### Calculated formation energy, density, minimum optical phonon frequency and maximum zone-centre phonon frequency without LO shift for crystals that contain tellurium

Each row is one of 7 crystals that contain tellurium, with its calculated formation energy, density, minimum optical phonon frequency and maximum zone-centre phonon frequency without LO shift. The method was PET-OMAD-S, and the program was UPET.

```
crystal     structure  formation energy (eV/atom)  density (g/cm³)  min. optical phonon at Γ (cm⁻¹)  max. phonon at Γ, no LO shift (cm⁻¹)
GaIn3Te3Se         Cm                      −0.304              6.8                             53.3                                   135
LiGaTe2          R-3m                      −0.469              5.8                             52.9                                   276
Sc2PbTe4         Pnma                      −0.956              6.5                             22.5                                   243
Li2CdSiTe4        I-4                      −0.481              4.6                             39.0                                   355
ZnPbTe2         P-4m2                      −0.184              6.1                             26.7                                   158
Zn4Te2SeS         R3m                      −0.525              5.4                             36.2                                   300
MgCdHgTe3        Imm2                      −0.440              5.9                             19.3                                   252
```

At the top for density stands GaIn3Te3Se, with 6.8 g/cm³. At the bottom stands Li2CdSiTe4, with 4.6 g/cm³. Where the density is higher, the maximum zone-centre phonon frequency without LO shift is mostly lower. Exceptions exist. Take Sc2PbTe4: its density, 6.5 g/cm³, is higher than that of ZnPbTe2, 6.1 g/cm³. Yet its maximum zone-centre phonon frequency without LO shift, 243 cm⁻¹, is higher than that of ZnPbTe2, 158 cm⁻¹.